Using MS2 in VASP 6.6.1, we calculated the volume per atom, Fermi velocity and formation energy of 6 crystals of space group Pmm2, and the results are listed below.

| crystal | volume per atom (Å³) | mean Fermi velocity (×10⁵ m/s) | formation energy (eV/atom) |
|---|---|---|---|
| Hf2TeN | 17.26 | 3.8 | −0.78 |
| GaInSbN | 20.56 | 7.7 | 0.09 |
| Ni2SiGe | 12.01 | 6.1 | −0.28 |
| Hf2SN | 14.31 | 3.7 | −1.42 |
| TaSiC2 | 11.42 | 4.0 | 0.52 |
| Hf2SeN | 15.41 | 3.8 | −1.18 |

- Of all entries, TaSiC2 has the highest formation energy at 0.52 eV/atom, and Hf2SN has the lowest formation energy at −1.42 eV/atom.
- In most cases, the crystals with a higher formation energy also show a higher Fermi velocity.
- Counterexample: TaSiC2, formation energy 0.52 eV/atom, Fermi velocity 4.0 ×10⁵ m/s, against GaInSbN, formation energy 0.09 eV/atom, Fermi velocity 7.7 ×10⁵ m/s. The formation energy is higher for TaSiC2, the Fermi velocity lower.
- The 3 crystals that contain hafnium have a mean formation energy of −1.13 eV/atom. The rest average 0.11 eV/atom.